**Films that contain nickel compared by density of states near the Fermi level, surface energy and mean nearest-neighbour distance**

For this comparison I took 10 films that contain nickel and calculated their density of states near the Fermi level, surface energy and mean nearest-neighbour distance with PBEsol, using GPAW 26.7.0.

| crystal | crystal structure | film | DOS within 0.2 eV of the Fermi level (states/eV per atom) | surface energy (J/m²) | mean nearest-neighbour distance (Å) |
|---|---|---|---|---|---|
| NiRuGe4(11-20) | R-3m | 8.1 Å | 0.5 | 1.142 | 2.4318 |
| TiNiGe2(010) | Pmn2_1 | 11.5 Å | 0.5 | 1.306 | 2.4566 |
| Al3NiCuPt(110) | P4mm | 4.2 Å | 0.5 | 1.393 | 2.4937 |
| TiNiSiGe(100) | Pmn2_1 | 5.7 Å | 0.7 | 1.447 | 2.4483 |
| TiAl6Ni(010) | C2/m | 9.8 Å | 0.6 | 1.455 | 2.5867 |
| CoNiSi2(001) | P2_1 | 8.8 Å | 0.5 | 1.515 | 2.2956 |
| AlNiCu(11-20) | P3m1 | 6.6 Å | 0.8 | 1.698 | 2.3911 |
| MnFeNiPd(110) | P4mm | 5.7 Å | 0.8 | 2.072 | 2.4680 |
| CoNi(11-20) | R-3m | 4.9 Å | 1.4 | 2.805 | 2.3670 |
| Ni2Mo(001) | Immm | 3.8 Å | 2.2 | 3.030 | 2.5425 |

Crystals with a higher density of states near the Fermi level mostly turn out to have a higher surface energy as well. The rule does not hold for TiNiSiGe(100) compared with CoNiSi2(001). Its density of states near the Fermi level is higher (0.7 states/eV per atom versus 0.5 states/eV per atom), but its surface energy is lower (1.447 J/m² versus 1.515 J/m²).